Each row is one of 11 films that contain ruthenium. The columns hold the surface energy and work function. We calculated them in GPAW with r2SCAN.

```
crystal         crystal structure    film  surface energy (J/m²)  work function (eV)
IrRuO4(100)               P-42_1m   6.7 Å                   2.13               5.900
BaRu2O6(11-20)              P-31m  10.6 Å                   0.54               5.029
RuSb2(010)                   Pnnm  16.7 Å                   1.18               4.766
RuAs4(010)                 P2_1/c   5.1 Å                   0.84               4.676
PtRuSiGe(001)                P2_1   4.9 Å                   1.56               4.522
TiRu(110)               CsCl type  12.9 Å                   2.78               4.474
NiRuSi2(100)                 P2_1   9.1 Å                   2.56               4.463
IrRu(11-20)                  R-3m   6.7 Å                   3.10               4.444
Nb2PtRu(110)               P4/mmm   4.0 Å                   2.37               4.352
TiRu2Sn(110)              Heusler   6.6 Å                   2.20               4.346
RuMoSi(110)          half-Heusler   6.1 Å                   2.60               4.288
```

In most cases a higher surface energy goes with a smaller work function. Compare TiRu(110) with TiRu2Sn(110). The surface energy is 2.78 J/m² for TiRu(110) and 2.20 J/m² for TiRu2Sn(110). By the tendency, you would expect the opposite of what we find: the work function of TiRu(110) is larger, 4.474 eV against 4.346 eV. The same happens with IrRuO4(100) and RuAs4(010). IrRuO4(100) has a higher surface energy than RuAs4(010) (2.13 J/m² vs. 0.84 J/m²). But the work function of IrRuO4(100) is larger: 5.900 eV vs. 4.676 eV. The highest surface energy belongs to IrRu(11-20) (3.10 J/m²). The lowest surface energy belongs to BaRu2O6(11-20) (0.54 J/m²).